Listed here are 11 germanium-doped crystals together with their change in volume per atom and distance to the site's neighbours, which were obtained from PET-OMAD-S calculations in UPET.

```
crystal     crystal structure                                                               defect  change in volume (%)  mean distance to neighbours (Å)
AlBAs2                   P3m1                                           Ge-doped, cell of 36 atoms                 0.027                            2.396
Al5AsP4                   I-4                                           Ge-doped, cell of 40 atoms                 0.360                            2.418
SnTe                rock salt                                           Ge-doped, cell of 32 atoms                -2.336                            2.931
Pb6SeS5                  P2/m                                           Ge-doped, cell of 24 atoms                -1.342                            2.833
SiSn                     P3m1                                           Ge-doped, cell of 24 atoms                 0.591                            2.513
GaAs                   Cmc2_1  Ge-doped, +1% biaxial strain in the (10-10) plane, cell of 32 atoms                 0.146                            2.469
LiGa2Ir               Heusler                                           Ge-doped, cell of 32 atoms                 0.116                            2.589
MgCu2SiS4              Pmn2_1                                           Ge-doped, cell of 32 atoms                 0.872                            2.243
AlGa2N3                    R3                                           Ge-doped, cell of 48 atoms                -0.116                            1.891
BP                       Imm2  Ge-doped, −1.2% biaxial strain in the (110) plane, cell of 32 atoms                 0.423                            2.032
Ca3Ag3BiP2                P-6                                           Ge-doped, cell of 27 atoms                 0.873                            2.904
```

- Of all entries, Ge-doped AlGa2N3 has the smallest distance to the site's neighbours at 1.891 Å, whereas Ge-doped SnTe reaches 2.931 Å, the largest distance to the site's neighbours listed.
- Comparing the distance to the site's neighbours with the change in volume per atom across the table reveals no systematic trend.
- A similar distance to the site's neighbours does not guarantee a similar change in volume per atom: Ge-doped SnTe and Ge-doped Ca3Ag3BiP2 have 2.931 Å and 2.904 Å, respectively, but -2.336 % and 0.873 %.